Table of band gap, electron affinity and ionisation energy for films that contain gallium

GPAW with local orbitals calculations at the LDA level gave the band gap, electron affinity and ionisation energy of the 6 films that contain gallium listed here.

\begin{tabular}{lrrrrr}
\hline
crystal & crystal structure & film & band gap (eV) & electron affinity (eV) & ionisation energy (eV) \\
\hline
GaInSb2(100) & Pmn2\_1 & 8.8 Å & 0.991 & 3.87 & 4.9 \\
GaAl3As4(010) & Cm & 6.0 Å & 0.922 & 4.59 & 5.5 \\
RbGaBrF3(100) & – & 7 Å, Br at the surface & 4.121 & 3.07 & 7.2 \\
RbGaHF3(100) & – & 7 Å, H at the surface & 5.763 & 1.54 & 7.3 \\
RbGaClF3(100) & – & 7 Å, Cl at the surface & 4.879 & 3.20 & 8.1 \\
RbGaF4(100) & – & 7 Å, F at the surface & 5.205 & 3.53 & 8.7 \\
\hline
\end{tabular}

Ionisation energy and band gap mostly rise together here. GaAl3As4(010) runs against this: its ionisation energy is higher than that of GaInSb2(100) (5.5 eV against 4.9 eV), but its band gap is smaller (0.922 eV against 0.991 eV). The band gap is largest for RbGaHF3(100) (5.763 eV) and smallest for GaAl3As4(010) (0.922 eV).